For 13 crystals of two elements, Fermi velocity and density of states near the Fermi level were calculated with LDA using GPAW. The results are tabulated below. All structures had been relaxed with r2SCAN before these calculations. Mean atomic masses follow from the chemical formulas and are not results of the calculations.

<table>
<tr><th>crystal</th><th>mean atomic mass (u)</th><th>mean Fermi velocity (×10⁵ m/s)</th><th>DOS within 0.2 eV of the Fermi level (states/eV per atom)</th></tr>
<tr><td>TaIr3 (Cu3Au type)</td><td>189</td><td>5.876</td><td>0.39</td></tr>
<tr><td>TaRu3 (Cu3Au type)</td><td>121</td><td>4.777</td><td>1.13</td></tr>
<tr><td>SnAs (rock salt)</td><td>97</td><td>14.611</td><td>0.33</td></tr>
<tr><td>Sn2C (antifluorite)</td><td>83</td><td>7.564</td><td>0.26</td></tr>
<tr><td>HfSi2 (fluorite)</td><td>78</td><td>5.115</td><td>0.77</td></tr>
<tr><td>TiRu (CsCl type)</td><td>74</td><td>6.624</td><td>0.27</td></tr>
<tr><td>Ga2Cu (CdI2 type)</td><td>68</td><td>10.932</td><td>0.27</td></tr>
<tr><td>NiAs (NiAs type)</td><td>67</td><td>5.877</td><td>0.56</td></tr>
<tr><td>AlRh (CsCl type)</td><td>65</td><td>5.551</td><td>0.29</td></tr>
<tr><td>AlRu (CsCl type)</td><td>64</td><td>5.625</td><td>0.79</td></tr>
<tr><td>VNi2 (Immm)</td><td>56</td><td>3.454</td><td>0.87</td></tr>
<tr><td>ScS (rock salt)</td><td>39</td><td>7.069</td><td>0.55</td></tr>
<tr><td>Al3Co (P4/mmm)</td><td>35</td><td>5.696</td><td>0.46</td></tr>
</table>

Where the Fermi velocity is higher, the density of states near the Fermi level is mostly lower. The trend does not hold for NiAs and AlRh. With 5.877 ×10⁵ m/s against 5.551 ×10⁵ m/s, the Fermi velocity of NiAs is higher, while its density of states near the Fermi level, 0.56 states/eV per atom against 0.29 states/eV per atom, is higher.

Likewise, SnAs combines a higher Fermi velocity than TiRu (14.611 ×10⁵ m/s versus 6.624 ×10⁵ m/s) with a higher density of states near the Fermi level (0.33 states/eV per atom versus 0.27 states/eV per atom). Of the crystals listed, TaRu3 has the highest density of states near the Fermi level (1.13 states/eV per atom) and Sn2C the lowest density of states near the Fermi level (0.26 states/eV per atom). For AlRh and AlRu, the Fermi velocity is nearly equal (5.551 ×10⁵ m/s, 5.625 ×10⁵ m/s), whereas the density of states near the Fermi level is clearly not (0.29 states/eV per atom, 0.79 states/eV per atom). Averaged over the 3 crystals that contain ruthenium, the density of states near the Fermi level is 0.73 states/eV per atom. For the rest it is 0.48 states/eV per atom.